The 11 crystals of two elements in the table below are compared by their Fermi velocity and density of states near the Fermi level, which were computed with GPAW at the r2SCAN level. Before these calculations, the structures of the crystals had been relaxed with a different method, PBEsol. The mean atomic mass in the table is not a result of the calculations, since it follows directly from the chemical formula.

| crystal | structure | mean Fermi velocity (×10⁵ m/s) | DOS within 0.2 eV of the Fermi level (states/eV per atom) | mean atomic mass (u) |
|---|---|---|---|---|
| CuO | wurtzite | 2.39 | 1.077 | 39.77 |
| ZrCu | P4/nmm | 4.96 | 0.554 | 77.39 |
| HfSn | CsCl type | 3.72 | 1.176 | 148.60 |
| AlW | Imma | 5.54 | 0.530 | 105.41 |
| Cu2Au | I4/mmm | 10.90 | 0.284 | 108.02 |
| TiRh3 | Cu3Au type | 4.43 | 0.809 | 89.15 |
| CaTl | CsCl type | 10.14 | 0.442 | 122.23 |
| YMg | CsCl type | 3.37 | 1.178 | 56.61 |
| NbNi | WC type | 4.22 | 0.794 | 75.80 |
| GeC | rock salt | 7.16 | 0.387 | 42.32 |
| YTe | WC type | 2.82 | 1.284 | 108.25 |

Of all the crystals in the table, YTe has the highest density of states near the Fermi level at 1.284 states/eV per atom, while Cu2Au has the lowest density of states near the Fermi level at 0.284 states/eV per atom. Crystals with a higher Fermi velocity tend to have a lower density of states near the Fermi level, although this is a general tendency and not a strict rule. YMg does not follow this trend, however: its Fermi velocity is higher than that of CuO (3.37 ×10⁵ m/s against 2.39 ×10⁵ m/s), yet its density of states near the Fermi level, 1.178 states/eV per atom, is higher than the 1.077 states/eV per atom of CuO.